The data set covers 7 films that contain manganese. Their work function and maximum atomic spin moment are computed values, from vdW-DF2 calculations run in SIESTA. The calculations use structures previously relaxed with a different method, PBEsol.

| crystal | crystal structure | film | work function (eV) | max. spin moment of an atom (μB) |
|---|---|---|---|---|
| MnSb(10-10) | NiAs type | 6.9 Å | 4.747 | 3.480 |
| NbMnIr2(101) | – | 9 Å, Mn at the surface | 4.342 | 3.704 |
| Mn2CoPd(110) | P4/mmm | 8.3 Å | 4.476 | 3.878 |
| MnCo2Si(110) | Heusler | 7.9 Å | 4.679 | 3.524 |
| Mn2SeS(11-20) | P3m1 | 6.0 Å | 5.179 | 4.439 |
| MnFe2NiPt2(110) | P4/mmm | 7.6 Å | 4.670 | 4.263 |
| MnNi(110) | CsCl type | 8.1 Å | 4.391 | 3.810 |

Sorting by work function does not bring the values of maximum atomic spin moment into any recognisable order. Although their work function is almost identical, 4.679 eV for MnCo2Si(110) and 4.670 eV for MnFe2NiPt2(110), the two differ markedly in maximum atomic spin moment: 3.524 μB against 4.263 μB. At 4.439 μB, the maximum atomic spin moment of Mn2SeS(11-20) is the largest in the table, whereas that of MnSb(10-10), at 3.480 μB, is the smallest.